Calculated surface energy and mean nearest-neighbour distance of films with (001) faces

The table lists surface energy and mean nearest-neighbour distance for 12 films with (001) faces. All values were calculated with SevenNet-l3i5 in SevenNet 0.13.0.

```json
[
  {"crystal": "Sn(001)", "crystal structure": "P6/mmm", "film": "8.1 Å", "surface energy (J/m²)": 0.196, "mean nearest-neighbour distance (Å)": 3.0484},
  {"crystal": "SnSb(001)", "crystal structure": "rock salt", "film": "15.2 Å", "surface energy (J/m²)": 0.232, "mean nearest-neighbour distance (Å)": 3.0129},
  {"crystal": "LuS(001)", "crystal structure": "rock salt", "film": "10.6 Å", "surface energy (J/m²)": 0.528, "mean nearest-neighbour distance (Å)": 2.6335},
  {"crystal": "SrSi(001)", "crystal structure": "Cmcm", "film": "6.1 Å", "surface energy (J/m²)": 0.573, "mean nearest-neighbour distance (Å)": 2.7430},
  {"crystal": "ZrN(001)", "crystal structure": "rock salt", "film": "9.2 Å", "surface energy (J/m²)": 1.168, "mean nearest-neighbour distance (Å)": 2.2151},
  {"crystal": "ZrNb(001)", "crystal structure": "P2_1/m", "film": "5.7 Å", "surface energy (J/m²)": 1.498, "mean nearest-neighbour distance (Å)": 2.7667},
  {"crystal": "HfNi(001)", "crystal structure": "Cmcm", "film": "10.0 Å", "surface energy (J/m²)": 1.502, "mean nearest-neighbour distance (Å)": 2.5918},
  {"crystal": "Co2SiGe(001)", "crystal structure": "P2_1", "film": "9.1 Å", "surface energy (J/m²)": 1.580, "mean nearest-neighbour distance (Å)": 2.2861},
  {"crystal": "RuSi(001)", "crystal structure": "P2_13", "film": "9.5 Å", "surface energy (J/m²)": 1.807, "mean nearest-neighbour distance (Å)": 2.4265},
  {"crystal": "FeCo(001)", "crystal structure": "Imma", "film": "15.9 Å", "surface energy (J/m²)": 2.553, "mean nearest-neighbour distance (Å)": 2.3822},
  {"crystal": "TiB(001)", "crystal structure": "Pnma", "film": "6.7 Å", "surface energy (J/m²)": 2.957, "mean nearest-neighbour distance (Å)": 2.0081},
  {"crystal": "ZrTa2C3(001)", "crystal structure": "Immm", "film": "4.8 Å", "surface energy (J/m²)": 3.270, "mean nearest-neighbour distance (Å)": 2.2188}
]
```

Of all entries, ZrTa2C3(001) has the highest surface energy (3.270 J/m²) and Sn(001) the lowest (0.196 J/m²). Where the surface energy is higher, the mean nearest-neighbour distance is usually smaller.

Against this trend, the mean nearest-neighbour distance of RuSi(001) (2.4265 Å) is larger than that of ZrN(001) (2.2151 Å), even though the surface energy of RuSi(001) (1.807 J/m²) is higher than that of ZrN(001) (1.168 J/m²). One more exception concerns ZrNb(001) and LuS(001). The surface energy is higher for ZrNb(001) (1.498 J/m²) than for LuS(001) (0.528 J/m²), while the mean nearest-neighbour distance of ZrNb(001) (2.7667 Å) is larger than that of LuS(001) (2.6335 Å).